Calculated with PBEsol in Quantum ESPRESSO, the work function, mean nearest-neighbour distance and density of states near the Fermi level of 8 films with (100) faces that contain molybdenum are collected in the table below.

```
crystal         crystal structure                     film  work function (eV)  mean nearest-neighbour distance (Å)  DOS within 0.2 eV of the Fermi level (states/eV per atom)
Ti2Mo3(100)                  C2/m                   19.0 Å                 3.5                               2.6059                                                      1.062
NbW3Mo(100)                     –  13 Å, Nb at the surface                 3.7                               2.6641                                                      0.692
Hf2Mo2CN(100)                Cmmm                   10.4 Å                 3.8                               2.1130                                                      0.818
NbMo2(100)                   Fmmm                    4.8 Å                 4.0                               2.5162                                                      1.471
TaWMo(100)                   Fmm2                    6.4 Å                 4.1                               2.5871                                                      1.341
Mo2SiC(100)                Pmn2_1                    6.0 Å                 4.5                               2.0872                                                      0.530
WMoSi2Ge2(100)               C2/m                    8.0 Å                 4.5                               2.5750                                                      0.649
MoO2(100)                  rutile                    6.9 Å                 4.5                               1.9181                                                      0.629
```

Work function and mean nearest-neighbour distance tend to move in opposite directions here, with some exceptions. Compare TaWMo(100) with Hf2Mo2CN(100). The work function of TaWMo(100) is larger (4.1 eV against 3.8 eV), yet its mean nearest-neighbour distance (2.5871 Å) is larger than that of Hf2Mo2CN(100) (2.1130 Å). The largest mean nearest-neighbour distance in the table belongs to NbW3Mo(100) (2.6641 Å), the smallest to MoO2(100) (1.9181 Å).